We calculated the volume per atom and density of 9 crystals of two elements with PBE in VASP, and the table collects the results. The mean atomic mass is not a result of the calculations. It follows from the formula.

| crystal | volume per atom (Å³) | density (g/cm³) | mean atomic mass (u) |
|---|---|---|---|
| Mg2C (antifluorite) | 13.53 | 2.48 | 20.2 |
| Be2S (R-3m) | 14.00 | 1.98 | 16.7 |
| PtF2 (I4_1/amd) | 14.28 | 9.04 | 77.7 |
| Zn3F (P4/mmm) | 15.70 | 5.69 | 53.8 |
| Al2As3 (R-3m) | 19.38 | 4.78 | 55.7 |
| Lu3F2 (P-6m2) | 19.89 | 9.40 | 112.6 |
| Be3I2 (R-3m) | 23.48 | 3.97 | 56.2 |
| BeTe6 (P-42m) | 36.29 | 5.06 | 110.7 |
| KI (wurtzite) | 63.54 | 2.17 | 83.0 |

The largest volume per atom belongs to KI, at 63.54 Å³. The smallest belongs to Mg2C, at 13.53 Å³. The mean atomic mass and the volume per atom tend to rise together: a higher mean atomic mass usually means a larger volume per atom. For PtF2 and Al2As3, the mean atomic mass is 77.7 u and 55.7 u, and the volume per atom is 14.28 Å³ and 19.38 Å³. Here the crystal with the higher mean atomic mass has the smaller volume per atom, against the tendency.